Table of electron affinity and minimum direct gap for films with (110) faces

In this round I calculated electron affinity and minimum direct gap for 8 films with (110) faces using GPAW 26.7.0 with PBE0@PBE, and I list the values here. The starting point was a set of structures relaxed earlier with PBEsol.

| crystal | crystal structure | film | electron affinity (eV) | minimum direct gap (eV) |
|---|---|---|---|---|
| AlAs(110) | – | 8 Å, As at the surface | 3.8 | 2.93 |
| ZnSe2(110) | Pa-3 | 6.6 Å | 3.6 | 2.41 |
| GaN(110) | zinc blende | 8.0 Å | 3.6 | 3.52 |
| SiGe(110) | zinc blende | 15.7 Å, H-capped | 3.0 | 2.07 |
| MgZnO2(110) | – | 8 Å, Zn at the surface | 2.5 | 5.00 |
| ZnTe(110) | zinc blende | 4.3 Å | 2.3 | 4.00 |
| NaC(110) | I4_1/acd | 11.8 Å | 1.1 | 5.18 |
| ZrHfO4(110) | I4_1/a | 7.1 Å | 1.1 | 6.37 |

Broadly, a crystal with a larger minimum direct gap has a smaller electron affinity in these results. The trend fails for AlAs(110) and SiGe(110). AlAs(110) leads in minimum direct gap, 2.93 eV to 2.07 eV, and yet its electron affinity of 3.8 eV is larger than the 3.0 eV of SiGe(110).